The table below lists the minimum direct gap and volume per atom of 14 crystals that contain tin, calculated with r2SCAN+rVV10 in the unnamed plane-wave code. It should be kept in mind that calculations like these cannot tell whether all of the crystals are realisable, and some have never been made.

```
crystal     structure  minimum direct gap (eV)  volume per atom (Å³)
Sn3TeSeS         P3m1                    0.385                 27.65
GeSnBi4Te8       C2/m                    0.755                 33.35
SiSn2PbO8        Cmmm                    0.932                 11.23
Cd2SnO4          Pbam                    1.147                 12.55
Ge3SnO8          Pmmm                    2.011                  9.96
SnS2             R-3m                    2.025                 25.74
ZnGeSn2O4          Pm                    2.112                 16.13
HfAl2SnO6      P4/mmm                    2.525                  9.95
SnPbCl4        P4/nmm                    2.551                 25.90
HfGeSn2O8          Pm                    2.901                 12.87
HfSiSn2O8        Cmmm                    3.029                 10.96
TiTl4SnF12      P-3m1                    4.053                 15.92
Y2SiSnO7           Cm                    4.512                 14.14
Ba2ZrSnO6       Fm-3m                    4.947                 14.33
```

The largest volume per atom in the set belongs to GeSnBi4Te8 (33.35 Å³), and the smallest belongs to HfAl2SnO6 (9.95 Å³). No consistent pattern links the volume per atom to the minimum direct gap among these crystals. A mean volume per atom of 12.46 Å³ is found for the 9 crystals that contain oxygen, compared with 25.71 Å³ for all other entries. With a minimum direct gap of 2.011 eV for Ge3SnO8 and 2.025 eV for SnS2, the two are close in this respect, whereas the volume per atom is 9.96 Å³ for Ge3SnO8 and 25.74 Å³ for SnS2.